# Crystals with the Heusler structure compared by minimum optical phonon frequency and formation energy

This table contains calculated values of minimum optical phonon frequency and formation energy for 9 crystals with the Heusler structure. All calculations were done in Quantum ESPRESSO using PBEsol.

| crystal | min. optical phonon at Γ (cm⁻¹) | formation energy (eV/atom) |
|---|---|---|
| TiTaMo2 | 188.73 | −0.1218 |
| Ni2AgGe | 158.47 | −0.0367 |
| LiNi2Sn | 156.00 | −0.2766 |
| NbAlCu2 | 145.63 | −0.0751 |
| LiCu2Ge | 129.48 | −0.1995 |
| LiAg2Ge | 96.38 | −0.1859 |
| BaMg2Tl | 70.42 | −0.1455 |
| Cs2BrCl | 58.74 | −1.9566 |
| Ba2AgSb | 54.72 | −0.7164 |

- There is a tendency for the formation energy to be higher in crystals whose minimum optical phonon frequency is higher.
- The trend is broken by LiNi2Sn and BaMg2Tl. With 156.00 cm⁻¹, LiNi2Sn has a higher minimum optical phonon frequency than BaMg2Tl with 70.42 cm⁻¹, but the formation energy of LiNi2Sn (−0.2766 eV/atom) is lower than that of BaMg2Tl (−0.1455 eV/atom).
- The formation energy is highest for Ni2AgGe (−0.0367 eV/atom) and lowest for Cs2BrCl (−1.9566 eV/atom).